## Calculated band gaps of crystals of space group Cmc2_1

For 17 crystals of space group Cmc2_1, the band gaps below were calculated with LDA in SIESTA. Structures: relaxed with PBE before the calculations reported here. Unlike the other columns, the mean atomic mass comes from the formula, not from the calculations.

| crystal | band gap (eV) | mean atomic mass (u) |
|---|---|---|
| GaIn2Sb3 | 0.000 | 111 |
| NiRu3 | 0.000 | 90 |
| GaIn2As3 | 0.000 | 87 |
| GePbO2 | 1.511 | 78 |
| GaIn2P3 | 0.657 | 65 |
| GaIn2N3 | 0.272 | 57 |
| AlIn2N3 | 0.985 | 50 |
| Ga2InN3 | 0.973 | 49 |
| TaAlO4 | 3.268 | 45 |
| ZnGeO2 | 1.325 | 43 |
| CuGeO2 | 0.000 | 42 |
| Ge2N2O | 2.518 | 38 |
| AlGa2N3 | 2.630 | 35 |
| MgGeO2 | 1.733 | 32 |
| SrMgF4 | 6.307 | 31 |
| Al3AsN2 | 1.891 | 31 |
| Al3PN2 | 2.440 | 23 |

Across GaIn2N3 0.272 eV, GaIn2P3 0.657 eV, GaIn2As3 0.000 eV, GaIn2Sb3 0.000 eV, where one element moves down its group, the band gap shows no steady trend. Crystals with a higher mean atomic mass mostly have a smaller band gap. An exception: GePbO2 has a higher mean atomic mass than CuGeO2 (78 u against 42 u), and still its band gap of 1.511 eV is larger than that of CuGeO2, 0.000 eV. Those that contain indium, 6 in all, average 0.481 eV in band gap. The remaining crystals average 2.148 eV.

Band gaps from LDA usually fall below measured ones.